## Calculated mean nearest-neighbour distance, ionisation energy, electron affinity and surface energy for films with (001) faces

The table lists the mean nearest-neighbour distance, ionisation energy, electron affinity and surface energy of 7 films with (001) faces. All values were calculated with r2SCAN in the unnamed plane-wave code.

| crystal | crystal structure | film | mean nearest-neighbour distance (Å) | ionisation energy (eV) | electron affinity (eV) | surface energy (J/m²) |
|---|---|---|---|---|---|---|
| CuWO4(001) | P2/c | 5.0 Å | 1.7935 | 7.67 | 6.54 | 0.8 |
| TiO2(001) | Pnma | 18.0 Å | 1.8286 | 6.90 | 3.81 | 0.8 |
| ScN(001) | rock salt | 15.8 Å | 2.2115 | 3.69 | 3.36 | 1.4 |
| HfTiO4(001) | P2/c | 5.1 Å | 1.9148 | 6.33 | 3.00 | 1.3 |
| HfO2(001) | rutile | 6.4 Å | 1.9437 | 6.72 | 1.90 | 1.8 |
| Mg4VO5(001) | I4/m | 4.2 Å | 2.0846 | 1.93 | 1.65 | 1.1 |
| RbF(001) | rock salt | 5.7 Å | 2.7344 | 5.98 | 0.41 | 0.2 |

The ionisation energy ranges from 1.93 eV for Mg4VO5(001) to 7.67 eV for CuWO4(001). The ionisation energy and the mean nearest-neighbour distance tend to move in opposite directions. A higher ionisation energy usually comes with a smaller mean nearest-neighbour distance. Not every pair fits. For RbF(001) the ionisation energy is 5.98 eV and the mean nearest-neighbour distance is 2.7344 Å. For Mg4VO5(001) they are 1.93 eV and 2.0846 Å. The mean nearest-neighbour distance of RbF(001) is larger, although its ionisation energy is higher.